### Calculated outward shift of the neighbours and maximum shift of a host atom for point defects in crystals that contain vanadium

Calculated outward shift of the neighbours and maximum shift of a host atom of 18 point defects in crystals that contain vanadium are collected in the table. All values were obtained with PET-OMat-S in UPET.

```
crystal     crystal structure                                                                       defect  mean outward shift of neighbours (Å)  max. shift of a host atom (Å)
BiVO4                  I4_1/a                                                  V vacancy, cell of 23 atoms                                 0.572                           0.76
TiV3O8                   Cmmm                             Ti-on-V antisite (site 1 of 2), cell of 24 atoms                                 0.007                           0.03
Li2VAlO4                 Pmmn                                                 Li vacancy, cell of 31 atoms                                 0.095                           0.14
Na3VO4                  I-42m                                                  O vacancy, cell of 31 atoms                                 0.202                           0.20
HfVO4                    Cmmm                                           Hf-on-V antisite, cell of 24 atoms                                 0.081                           0.08
TaNbV2O8                 Cmm2                             Nb-on-V antisite (site 2 of 2), cell of 24 atoms                                -0.029                           0.10
VAlSe4                    I-4  Al-on-V antisite, +1.2% biaxial strain in the (001) plane, cell of 30 atoms                                 0.111                           0.14
NbVMo2O10                P4mm                                    O vacancy (next to 1 V), cell of 27 atoms                                 0.602                           0.60
VB2                    P6/mmm                                                  B vacancy, cell of 23 atoms                                -0.039                           0.04
HfTiVN3                  P3m1                                                 Hf vacancy, cell of 23 atoms                                 0.063                           0.22
VAl                   WC type                                           Al-on-V antisite, cell of 36 atoms                                 0.020                           0.06
Sr2ScVO6                 I4/m                                    O vacancy (6-fold site), cell of 29 atoms                                 0.197                           0.51
Ti3VO8                     Cm                                    O vacancy (site 7 of 8), cell of 35 atoms                                 0.165                           0.41
TiVP4O14                   P1                              V-on-P antisite (site 2 of 4), cell of 40 atoms                                 0.177                           0.26
Nb2VSi6                  C222                                           Nb-on-V antisite, cell of 36 atoms                                 0.043                           0.06
ScV4N5                 P4/mmm                                    N vacancy (3-fold site), cell of 29 atoms                                -0.032                           0.23
V3Co2NiSi3               P3m1                         Si vacancy (next to 1 Co and 3 Ni), cell of 35 atoms                                 0.069                           0.09
TaVC2                  P4/mmm                                                 Ta vacancy, cell of 31 atoms                                -0.021                           0.08
```

Where the maximum shift of a host atom is larger, the outward shift of the neighbours is usually larger too. Compared with the Hf-on-V antisite in HfVO4, the N vacancy in ScV4N5 has a larger maximum shift of a host atom (0.23 Å against 0.08 Å) but a smaller outward shift of the neighbours (-0.032 Å against 0.081 Å), contrary to the trend. Crystals that contain oxygen, 10 in number, have a mean outward shift of the neighbours of 0.207 Å, whereas the others have one of 0.027 Å.